Crystals of space group I-42d: computed minimum direct gaps

For 13 crystals of space group I-42d, the minimum direct gaps given here come from LAK calculations run in VASP. Structures used here come from an earlier relaxation with PBEsol. The formula alone fixes the mean atomic mass, so this column is not a computed result.

| crystal | mean atomic mass (u) | minimum direct gap (eV) |
|---|---|---|
| MgZnO2 | 30.4 | 2.8 |
| Ga2AsP | 61.3 | 2.1 |
| MgSiAs2 | 50.6 | 1.8 |
| Ga2SbP | 73.0 | 1.6 |
| MgGeAs2 | 61.7 | 1.5 |
| MgSnAs2 | 73.2 | 1.4 |
| GaCuTe2 | 97.1 | 1.0 |
| GaAgTe2 | 108.2 | 1.0 |
| GaCuSe2 | 72.8 | 0.9 |
| InAgSe2 | 95.2 | 0.7 |
| SnPbAs2 | 118.9 | 0.4 |
| Ga2BiP | 94.8 | 0.4 |
| CdSnAs2 | 95.2 | 0.3 |

Where the mean atomic mass is higher, the minimum direct gap is mostly smaller. GaAgTe2 and Ga2BiP go against this tendency: GaAgTe2 has the higher mean atomic mass (108.2 u against 94.8 u), yet its minimum direct gap is larger (1.0 eV against 0.4 eV). For the 4 crystals that contain magnesium, the mean minimum direct gap comes to 1.9 eV, while the other crystals give 0.9 eV.